The table below lists the work function and density of states near the Fermi level of 7 films that contain sulfur, calculated at the r2SCAN level with VASP. Structural relaxation was carried out separately, with PBEsol, prior to these calculations.

| crystal | crystal structure | film | work function (eV) | DOS within 0.2 eV of the Fermi level (states/eV per atom) |
|---|---|---|---|---|
| LuSc2S3(110) | – | 11 Å, Lu at the surface | 2.924 | 0.505 |
| ScS(110) | – | 9 Å, Sc at the surface | 2.942 | 0.696 |
| TiS(11-20) | WC type | 11.3 Å | 3.469 | 0.560 |
| Nb2CS(11-20) | P6_3/mmc | 8.2 Å | 3.969 | 0.479 |
| NiS2(001) | Pa-3 | 11.0 Å | 4.974 | 0.665 |
| NiS(110) | rock salt | 13.2 Å | 4.995 | 0.743 |
| TiNiS2(010) | Imm2 | 11.2 Å | 5.120 | 0.514 |

In this table there is no clear relationship between density of states near the Fermi level and work function.